This table holds minimum direct gap, density and volume per atom for 14 crystals that contain silicon. The values come from LDA calculations in VASP. The column for mean atomic mass is derived from the formula alone.

\begin{tabular}{lrrrrr}
\hline
crystal & structure & minimum direct gap (eV) & density (g/cm³) & mean atomic mass (u) & volume per atom (Å³) \\
\hline
Si3SnO8 & P3m1 & 3.2 & 2.38 & 28 & 19.2 \\
Si11Ge & R3 & 0.9 & 2.64 & 32 & 20.0 \\
SnSiO4 & P-3m1 & 1.9 & 2.70 & 35 & 21.6 \\
Si2CO6 & C2 & 6.4 & 3.01 & 18 & 10.1 \\
Si3Ge & Imm2 & 0.5 & 3.21 & 39 & 20.3 \\
Si3Ge & P3m1 & 0.6 & 3.21 & 39 & 20.3 \\
Si2Ge & I-4m2 & 0.5 & 3.45 & 43 & 20.7 \\
Si3N4 & I-43d & 4.2 & 3.51 & 20 & 9.5 \\
Si5Ge3 & Cm & 0.7 & 3.58 & 45 & 20.8 \\
Si7SnC8 & P3m1 & 2.3 & 3.93 & 26 & 10.9 \\
SrGaSiH & P3m1 & 1.1 & 4.42 & 47 & 17.5 \\
ZrSi2N4 & I-42d & 3.3 & 4.71 & 29 & 10.2 \\
Zn4Si3GeN8 & P-4 & 3.2 & 5.37 & 33 & 10.3 \\
HfSi2SnO8 & Pmmm & 2.0 & 6.77 & 40 & 9.8 \\
\hline
\end{tabular}

Crystals with a larger minimum direct gap mostly have a smaller volume per atom. Compare SnSiO4 and Si3Ge (Imm2): the minimum direct gap is 1.9 eV against 0.5 eV, the volume per atom 21.6 Å³ against 20.3 Å³, so SnSiO4 combines a larger minimum direct gap with a volume per atom that is larger. Si3SnO8 and HfSi2SnO8 also deviate. The minimum direct gap of Si3SnO8 is larger (3.2 eV against 2.0 eV), but its volume per atom, 19.2 Å³, is larger than the 9.8 Å³ of HfSi2SnO8. Averaged over the 3 crystals that contain nitrogen, the volume per atom is 10.0 Å³. The remaining crystals average 17.4 Å³. SnSiO4 has the largest volume per atom in the table (21.6 Å³), and Si3N4 has the smallest (9.5 Å³).